For 8 crystals that contain zirconium, the formation energy and density given here were calculated with r2SCAN, using the unnamed code.

| crystal | structure | formation energy (eV/atom) | density (g/cm³) |
|---|---|---|---|
| ZrNbSi8Ge2 | Amm2 | 0.0858 | 4.40 |
| Zr4Ti4CdAg3 | I4mm | -0.0573 | 7.08 |
| ZrHf2SiC4 | P3m1 | -0.3444 | 7.44 |
| ZrHfSn | P-62m | -0.4864 | 9.53 |
| Zr2HfTaNb2N6 | P3m1 | -1.5074 | 9.96 |
| Zr2HfSnTe2O6 | Fmm2 | -2.4664 | 5.92 |
| ZrSi3Ge2O12 | P1 | -2.6523 | 3.38 |
| ZrHfO4 | P2_1 | -3.7742 | 7.92 |

The values of the density and of the formation energy appear largely unrelated in the present selection. Of all entries, the density is highest for Zr2HfTaNb2N6 and lowest for ZrSi3Ge2O12, the values being 9.96 g/cm³ and 3.38 g/cm³ respectively. The 5 crystals that contain hafnium have a mean density of 8.15 g/cm³, against 4.95 g/cm³ for the remaining entries.

Whether each of these crystals can actually be synthesized is not shown by such calculations. Some are known only as hypothetical structures.